The values of density of states near the Fermi level, density and band gap in this table are calculated, not measured. They come from PBEsol runs in VASP for 18 crystals that contain magnesium. The mean atomic mass is given for reference. It follows from the formula alone.

| crystal | structure | mean atomic mass (u) | DOS within 0.2 eV of the Fermi level (states/eV per atom) | density (g/cm³) | band gap (eV) |
|---|---|---|---|---|---|
| YMg2PO2 | I4/mmm | 33.41 | 0.02 | 3.78 | 0.000 |
| BaMgSi | P4/nmm | 63.24 | 0.13 | 3.86 | 0.000 |
| MgAg3C | Pm-3m | 71.99 | 0.17 | 7.62 | 0.000 |
| BaMgAsCl | P4/nmm | 68.00 | 0.18 | 3.91 | 0.000 |
| MgCd2N2 | I4/mmm | 55.43 | 0.27 | 6.14 | 0.000 |
| MgAg | CsCl type | 66.09 | 0.28 | 6.20 | 0.000 |
| MgTiInC | P-6m2 | 49.75 | 0.31 | 5.17 | 0.000 |
| MgSnP2C2 | Pmm2 | 38.16 | 0.32 | 3.37 | 0.000 |
| BaMgIn3 | I-4m2 | 101.22 | 0.33 | 5.90 | 0.000 |
| Mg2MnFeO6 | P4/mmm | 25.54 | 0.34 | 4.30 | 0.000 |
| MgGeAsP | R3m | 50.71 | 0.35 | 3.56 | 0.000 |
| MgGeSb2 | R3m | 85.11 | 0.38 | 4.47 | 0.000 |
| MgAu2 | cubic Laves | 139.41 | 0.42 | 12.28 | 0.000 |
| LiMgSn | half-Heusler | 49.98 | 0.43 | 3.89 | 0.000 |
| Ca2MgHgPd | Imm2 | 82.29 | 0.57 | 5.61 | 0.000 |
| CaMg4Sc | F-43m | 30.38 | 0.83 | 2.01 | 0.000 |
| La2MgTl | Heusler | 126.63 | 0.97 | 7.06 | 0.000 |
| Mg2Hf | cubic Laves | 75.70 | 1.61 | 5.99 | 0.000 |

MgAu2 has the highest density in the table, at 12.28 g/cm³. CaMg4Sc has the lowest, at 2.01 g/cm³. A higher mean atomic mass usually goes with a higher density here. This is a tendency, not a strict rule. Compare MgGeAsP with Mg2MnFeO6. The mean atomic mass of MgGeAsP is higher, at 50.71 u versus 25.54 u. Its density, at 3.56 g/cm³ versus 4.30 g/cm³, is lower all the same. MgGeAsP has heavier atoms, yet it is less dense than Mg2MnFeO6. Its atoms take up more room, 23.636 Å³ per atom against 9.854 Å³. Density is mean atomic mass over volume per atom, so this accounts for the difference. The mean density is 3.57 g/cm³ for the 3 crystals that contain phosphorus. It is 5.63 g/cm³ for the remaining ones.

PBEsol tends to give band gaps below the measured values.